**Volume per atom and estimated Vickers hardness in crystals that contain aluminium**

Calculations with PET-MAD-S 1.6 in UPET provide the volume per atom and estimated Vickers hardness of the 14 crystals that contain aluminium compiled below.

```
crystal         structure  volume per atom (Å³)  estimated Vickers hardness (GPa)
Al5Ga3Sb4As4           Cm                26.423                              4.82
Al5Sb2As2P            R3m                24.949                              5.20
Al2GaSb2P            Imm2                26.052                              5.01
Al2Ga3InSb6            Cm                30.097                              4.16
Al5GaP6              P31m                20.542                              7.30
Al7Ga2InSb6As4         Pm                27.213                              4.65
Al2AsP                R3m                21.701                              6.54
AlGaIn2SbAs3         Amm2                27.044                              4.46
AlBSbAs              Pmm2                20.629                              7.37
Al3InAs4            P-43m                24.188                              5.32
AlInP2                 Cm                22.999                              5.69
AlGa3Sb2P2           Amm2                24.407                              5.55
Al5SbAsP3             R3m                22.619                              6.00
AlGaPN                 Pm                15.207                              9.78
```

The data show a tendency for the estimated Vickers hardness to be lower in crystals whose volume per atom is larger. Al7Ga2InSb6As4 and AlGaIn2SbAs3 depart from this tendency. Al7Ga2InSb6As4 has the larger volume per atom (27.213 Å³ against 27.044 Å³), yet its estimated Vickers hardness (4.65 GPa) is higher than that of AlGaIn2SbAs3 (4.46 GPa). The estimated Vickers hardness of AlGaPN, 9.78 GPa, is the highest estimated Vickers hardness in the set. At the other end lies Al2Ga3InSb6, with 4.16 GPa. The 9 crystals that contain antimony have a mean estimated Vickers hardness of 5.25 GPa, the others one of 6.93 GPa.